## Computed densities of states near the Fermi level for a set of crystals that contain niobium

We calculated the densities of states near the Fermi level of 9 crystals that contain niobium at the AM05 level with VASP. The values are listed in the table below. The structures employed here were taken from earlier relaxations performed with PBE. The mean atomic mass requires no calculation, being determined by the composition of each crystal.

| crystal | structure | mean atomic mass (u) | DOS within 0.2 eV of the Fermi level (states/eV per atom) |
|---|---|---|---|
| NbN | NiAs type | 53.5 | 0.212 |
| Ta2Nb3C5 | R-3m | 70.1 | 0.370 |
| ZrTi3NbN5 | I4mm | 39.8 | 0.407 |
| TaNb2N3 | P-3m1 | 68.1 | 0.451 |
| Nb2W2Mo | C2/m | 129.9 | 0.507 |
| HfNbO4 | Cmmm | 55.9 | 0.510 |
| TiNb3N4 | Pm-3m | 47.8 | 0.511 |
| NbRuO4 | Cmmm | 43.0 | 0.642 |
| Ta2Nb3P5 | R-3m | 79.5 | 0.683 |

Ta2Nb3P5 shows the highest density of states near the Fermi level of all entries, 0.683 states/eV per atom. At the other end of the range lies NbN, with 0.212 states/eV per atom. No clear relation between the mean atomic mass and the density of states near the Fermi level is apparent in this table. A mean density of states near the Fermi level of 0.395 states/eV per atom is found for the 4 crystals that contain nitrogen, and a mean of 0.542 states/eV per atom for all others.